Here you find 9 crystals that contain selenium, each with its volume per atom and density. These numbers come from optB88-vdW calculations run in CP2K.

| crystal | volume per atom (Å³) | density (g/cm³) |
|---|---|---|
| W4Te5Se3 (Pm) | 25.38 | 8.78 |
| WSe2 (Pmn2_1) | 21.93 | 8.63 |
| W2SeS3 (Cm) | 19.08 | 7.88 |
| SnPbSe2 (R-3m) | 29.98 | 6.70 |
| HfSeS (P3m1) | 23.92 | 6.70 |
| HgPbSe2 (P-6m2) | 35.39 | 6.64 |
| HfSnSe2S2 (P3m1) | 24.87 | 5.78 |
| ZrSeS (P-6m2) | 24.08 | 4.65 |
| SeS2 (C2) | 24.83 | 3.19 |

The volume per atom is largest for HgPbSe2 (35.39 Å³) and smallest for W2SeS3 (19.08 Å³). Knowing the density of a crystal here does not tell you much about its volume per atom. The density follows from two numbers: the mean atomic mass in u and the volume per atom in Å³. Their ratio, times 1.6605, gives the density in g/cm³. Although HfSeS and HgPbSe2 are close in density, at 6.70 g/cm³ and 6.64 g/cm³, their volume per atom is quite different (23.92 Å³ and 35.39 Å³).